This table covers 9 crystals that contain lanthanum. Their maximum zone-centre phonon frequency without LO shift, mean nearest-neighbour distance and minimum optical phonon frequency were obtained from calculations with MACE-MPA-0 in MACE.

| crystal | structure | max. phonon at Γ, no LO shift (cm⁻¹) | mean nearest-neighbour distance (Å) | min. optical phonon at Γ (cm⁻¹) |
|---|---|---|---|---|
| LaGaO3 | R-3c | 659.63 | 2.08 | 24.4 |
| La2ZrPbO6 | P4/mmm | 720.07 | 2.25 | -242.4 |
| SrLa2SnO6 | R32 | 602.74 | 2.17 | -117.9 |
| La2GePbO6 | P4/mmm | 623.52 | 2.17 | -275.1 |
| LaFePtSi2 | I-4m2 | 349.82 | 2.57 | 103.5 |
| LaMnCu | Imma | 176.06 | 2.86 | 42.6 |
| LaGa2BO6 | R32 | 917.06 | 1.76 | -31.3 |
| BaLa2HfO6 | R32 | 665.72 | 2.19 | -249.6 |
| LaScTa2O8 | Cm | 876.18 | 2.00 | 64.3 |

The maximum zone-centre phonon frequency without LO shift is highest for LaGa2BO6, with 917.06 cm⁻¹, and lowest for LaMnCu, with 176.06 cm⁻¹. As the maximum zone-centre phonon frequency without LO shift increases, the mean nearest-neighbour distance tends to decrease. One departure from the trend concerns La2ZrPbO6 and SrLa2SnO6. The maximum zone-centre phonon frequency without LO shift is 720.07 cm⁻¹ for La2ZrPbO6 and 602.74 cm⁻¹ for SrLa2SnO6, while the mean nearest-neighbour distance is 2.25 Å and 2.17 Å respectively, so the mean nearest-neighbour distance of La2ZrPbO6 is larger. Following common practice, the table gives imaginary phonon frequencies as negative numbers. A structure with such a frequency is not stable in the form shown.